For each of 21 point defects in crystals that contain silicon, we calculated the distance to the site's neighbours and change in volume per atom with MACE-MPA-0, using MACE 0.3.16.

| crystal | crystal structure | defect | mean distance to neighbours (Å) | change in volume (%) |
|---|---|---|---|---|
| SiO2 | P4_32_12 | 25% B | 1.4611 | -6.691 |
| HfTiSi2 | P2_1/m | 25% W | 2.6419 | -3.006 |
| Si | diamond | 6.25% P | 2.3762 | -1.642 |
| RuSi | P2_13 | Ni-doped, cell of 32 atoms | 2.6664 | -1.092 |
| Si3Ge | Cm | As-doped, cell of 24 atoms | 2.4629 | -0.362 |
| Si5Ge7 | P3m1 | 3.57% As | 2.4841 | -0.214 |
| Co2NiSi6 | P-3m1 | Fe-doped, cell of 36 atoms | 2.3295 | 0.044 |
| SiGe2C | P3m1 | Al-doped, cell of 32 atoms | 2.1654 | 0.166 |
| ThSi | Pnma | La-doped, cell of 32 atoms | 3.1324 | 0.266 |
| Si7Ge | R3m | Ga-doped, cell of 32 atoms | 2.3857 | 0.684 |
| Si3GeO8 | Cmmm | B-doped, cell of 48 atoms | 1.9573 | 0.701 |
| Zn4Si3GeN8 | P1 | O-doped, cell of 32 atoms | 1.7818 | 0.746 |
| SrAl2GaSi | P-3m1 | In-doped, cell of 40 atoms | 2.7479 | 1.025 |
| TaSiC2 | P6_3mc | 12.5% Sb | 2.1856 | 1.313 |
| In2Si2O7 | Fd-3m | Ge-doped, cell of 44 atoms | 1.9121 | 1.322 |
| CaSi2 | R-3m | Sr-doped, cell of 24 atoms | 3.1101 | 1.337 |
| HfSiO4 | I4_1/amd | Bi-doped, cell of 36 atoms | 2.3253 | 2.825 |
| ZrSiC2 | R3m | In-doped, cell of 28 atoms | 2.4195 | 2.883 |
| ZnCu2SiS4 | Pmn2_1 | Sb-doped, cell of 32 atoms | 2.5349 | 3.448 |
| Ca3SiO | Imma | P-doped, cell of 30 atoms | 2.6386 | 5.816 |
| SiCO4 | P1 | Al-doped, cell of 24 atoms | 1.7563 | 6.128 |

The largest distance to the site's neighbours in the table, 3.1324 Å, is found for La-doped ThSi. At the other end, SiO2 with 25% B has the smallest distance to the site's neighbours, 1.4611 Å. The change in volume per atom and the distance to the site's neighbours appear to vary independently here.